### Calculated minimum direct gaps of crystals of space group P-6m2 that contain phosphorus

Calculations with VASP at the r2SCAN level furnish the minimum direct gaps of the 6 crystals of space group P-6m2 that contain phosphorus collected in the following table. All structures had been relaxed beforehand at the rev-vdW-DF2 level. It should be borne in mind that the mean atomic mass follows from the formula rather than from the calculations.

```
crystal	minimum direct gap (eV)	mean atomic mass (u)
Ga2PCl	1.1	51.5
BP	1.0	20.9
In2PCl	0.9	74.0
B2PN	0.7	16.7
AlBP2	0.6	24.9
GaBP2	0.5	35.6
```

At 1.1 eV, the minimum direct gap of Ga2PCl is the largest in the table, whereas that of GaBP2, at 0.5 eV, is the smallest. No evident connection between the mean atomic mass and the minimum direct gap emerges from these values.